For 13 crystals that contain gallium, we calculated the minimum direct gaps with HSEsol in VASP 6.6.1, and the results are gathered in the table below. Before these calculations, the structures were relaxed with a different method, PBEsol. The mean atomic mass is not a calculated result. It follows directly from the chemical formula.

| crystal | structure | minimum direct gap (eV) | mean atomic mass (u) |
|---|---|---|---|
| Sc2GaBN4 | Pm | 3.0 | 28.3 |
| ScAlGa2N4 | P-42m | 4.2 | 33.4 |
| YAl2GaN4 | Pm | 3.9 | 33.6 |
| MnGa2O4 | spinel | 3.0 | 36.9 |
| Y2AlGaO6 | P-6m2 | 4.9 | 37.1 |
| Y2GaBN4 | Pm | 2.9 | 39.3 |
| GaIn2N3 | Immm | 1.6 | 56.9 |
| LuGaO3 | R3c | 5.3 | 58.5 |
| Ga5BAs6 | P3m1 | 0.5 | 67.4 |
| Ga2In4As3P3 | Cm | 0.9 | 76.4 |
| Ga3In2As5 | C2 | 0.8 | 81.3 |
| GaAlSb2 | P-4m2 | 1.4 | 85.1 |
| GaInSb2 | R3m | 0.2 | 107.0 |

For the minimum direct gap, the two extremes are LuGaO3, at 5.3 eV, and GaInSb2, at 0.2 eV. There is a general tendency for the mean atomic mass to be lower in crystals whose minimum direct gap is larger. Not every pair follows this. Although LuGaO3 has a larger minimum direct gap than Sc2GaBN4 (5.3 eV against 3.0 eV), its mean atomic mass is higher (58.5 u against 28.3 u). The 3 crystals that contain oxygen have a mean minimum direct gap of 4.4 eV, while the others have a mean of 1.9 eV.